**Data set of crystals that contain tantalum: mean nearest-neighbour distance and density**

For 9 crystals that contain tantalum we calculated the mean nearest-neighbour distance and density with PET-OMat-S, using UPET 0.3.1, and collected the results in the table below.

| crystal | mean nearest-neighbour distance (Å) | density (g/cm³) |
|---|---|---|
| TaAlSiGeO8 (I-4m2) | 1.745 | 5.85 |
| Ta3VN4O4 (Cm) | 1.908 | 7.46 |
| TaNb3Si4C8 (I-4m2) | 1.966 | 5.56 |
| TaO2 (rutile) | 2.017 | 9.86 |
| TaAlC2 (P3m1) | 2.048 | 7.91 |
| Ta4W2CN5 (Pm) | 2.074 | 14.24 |
| TiTa3C4 (C2/m) | 2.205 | 12.05 |
| Ti2TaNiSi4 (Pm) | 2.418 | 6.49 |
| Ta6AlPt (P-4m2) | 2.664 | 15.51 |

The mean nearest-neighbour distance ranges from 1.745 Å for TaAlSiGeO8 to 2.664 Å for Ta6AlPt. As a rule, the mean nearest-neighbour distance is larger where the density is higher. This is a tendency, not a strict law. Compare TaO2 with Ti2TaNiSi4. Although TaO2 has the higher density (9.86 g/cm³, against 6.49 g/cm³), its mean nearest-neighbour distance of 2.017 Å is smaller than the 2.418 Å of Ti2TaNiSi4.